Computed values: minimum direct gaps of crystals that contain oxygen

This table holds calculated minimum direct gaps for 6 crystals that contain oxygen. The method was HSEsol, run in the unnamed code. All structures had first been relaxed with PBE+D3(BJ). The mean atomic mass is not a calculated result. It follows from the formula.

```
crystal           minimum direct gap (eV)  mean atomic mass (u)
Cd3Sn5O8 (P4mm)                     0.597                 66.17
LiBiO2 (P4mm)                       2.370                 61.98
WMoO4 (Cm)                          2.171                 57.30
Ta2Mo2O11 (R-3m)                    3.930                 48.65
HfTiO4 (P-3m1)                      3.955                 48.39
CrMoO6 (Pm)                         3.690                 30.49
```

In minimum direct gap, HfTiO4 leads the table with 3.955 eV. Cd3Sn5O8 comes last with 0.597 eV. In most pairs of crystals, the one with the higher mean atomic mass has the smaller minimum direct gap. Check LiBiO2 and WMoO4 for yourself. LiBiO2 has the higher mean atomic mass (61.98 u, against 57.30 u for WMoO4), yet its minimum direct gap (2.370 eV) is larger than that of WMoO4 (2.171 eV).